Table of Young's modulus, Poisson's ratio and lattice parameter a for 6 crystals of the Cu3Au type. The calculations were done in VASP 6.6.1 with PBE.

```
crystal  Young's modulus (GPa)  Poisson's ratio  a (Å)
MnCu3                    126.8            0.328   3.71
NiIr3                    391.6            0.283   3.81
CoAu3                     49.2            0.440   4.05
Li3Cd                     27.8            0.295   4.20
Ag3Hg                     60.1            0.377   4.23
LiCd3                     34.4            0.352   4.37
```

The lattice parameter a of LiCd3 is largest in the table at 4.37 Å, while that of MnCu3 is smallest at 3.71 Å. In most cases the crystal with the larger lattice parameter a has the lower Young's modulus. NiIr3 and MnCu3 don't fit this. The lattice parameter a of NiIr3 is larger (3.81 Å vs. 3.71 Å), but its Young's modulus of 391.6 GPa is higher than the 126.8 GPa of MnCu3.